**Table of elastic constant C12, Debye temperature, Young's modulus and longitudinal speed of sound for crystals of space group R3**

The elastic constant C12, Debye temperature, Young's modulus and longitudinal speed of sound of 7 crystals of space group R3 were calculated with PET-OMAD-S, using UPET, and are collected in the table.

```
crystal     C12 (GPa)  elastic Debye temperature (K)  Young's modulus (GPa)  longitudinal speed of sound (km/s)
Si13C           57.84                            620                  149.3                               8.514
Ru4Si3Ge       134.39                            440                  224.3                               5.863
Ru4Si3Sn       143.64                            428                  225.8                               5.840
Ru4Si3Pb       134.45                            377                  199.7                               5.294
Nb3V3GaGe      120.96                            361                  150.9                               5.399
Sc2AlGaSe6      53.89                            279                   72.5                               4.678
Mg2TiGeSe6      53.89                            249                   56.8                               4.292
```

The series Ru4Si3Ge 134.39 GPa, Ru4Si3Sn 143.64 GPa, Ru4Si3Pb 134.45 GPa varies one element down a group, yet the elastic constant C12 shows no steady trend. There is a general tendency for the Young's modulus to increase with the elastic constant C12. Ru4Si3Pb and Ru4Si3Ge go against this: Ru4Si3Pb has the higher elastic constant C12 (134.45 GPa against 134.39 GPa), yet its Young's modulus is lower (199.7 GPa against 224.3 GPa). For the 3 crystals that contain ruthenium, the mean elastic constant C12 is 137.49 GPa. The remaining crystals give 71.64 GPa.